Crystals of space group Cmcm: lattice parameter c and volume per atom

Listed below are 8 crystals of space group Cmcm together with their lattice parameter c and volume per atom, each obtained from an HSEsol+SOC calculation in the unnamed plane-wave code.

```
crystal  c (Å)  volume per atom (Å³)
TiB       3.02                 10.27
NbB       3.15                 11.11
HfB       3.21                 12.68
BaAsF     4.36                 23.36
Ti2V      4.47                 15.29
Ti2Nb     4.64                 17.03
Ti2W      4.70                 16.05
Ti2Ta     4.70                 17.11
```

Taken as a whole, the table suggests that a larger volume per atom usually accompanies a larger lattice parameter c. One departure from the trend involves Ti2W and BaAsF. The lattice parameter c is 4.70 Å for Ti2W and 4.36 Å for BaAsF, whereas the volume per atom is 16.05 Å³ and 23.36 Å³ respectively, so the volume per atom of Ti2W is smaller despite its larger lattice parameter c. Among the crystals that contain boron, 3 in all, the mean volume per atom comes to 11.35 Å³, whereas the other entries give a mean of 17.77 Å³.